All band gap, mean nearest-neighbour distance and Fermi velocity values in the following table come from LDA calculations in Quantum ESPRESSO. The table covers 9 crystals that contain tin.

| crystal | structure | band gap (eV) | mean nearest-neighbour distance (Å) | mean Fermi velocity (×10⁵ m/s) |
|---|---|---|---|---|
| Au3Sn | P-6m2 | 0.00 | 2.875 | 11.35 |
| AuSn | NiAs type | 0.00 | 2.790 | 11.43 |
| SiGeSn2 | R3m | 0.00 | 2.556 | 4.75 |
| CdSnN2 | R3m | 0.00 | 2.068 | 1.92 |
| ScPd2Sn | Heusler | 0.00 | 2.784 | 4.89 |
| LiCdAuSn | F-43m | 0.00 | 2.859 | 10.37 |
| GeSn | P-3m1 | 0.00 | 2.583 | 4.89 |
| SnP | zinc blende | 0.00 | 2.626 | 4.97 |
| Ni3Sn | Cu3Au type | 0.00 | 2.573 | 1.58 |

The mean nearest-neighbour distance ranges from 2.068 Å for CdSnN2 up to 2.875 Å for Au3Sn. Crystals with a larger mean nearest-neighbour distance mostly have a higher Fermi velocity as well. Not every pair fits. The Fermi velocity of Au3Sn is lower than that of AuSn (11.35 ×10⁵ m/s against 11.43 ×10⁵ m/s), although the mean nearest-neighbour distance of Au3Sn is larger (2.875 Å against 2.790 Å). The mean nearest-neighbour distance of AuSn (2.790 Å) is close to that of ScPd2Sn (2.784 Å). Their Fermi velocities, 11.43 ×10⁵ m/s and 4.89 ×10⁵ m/s, differ clearly.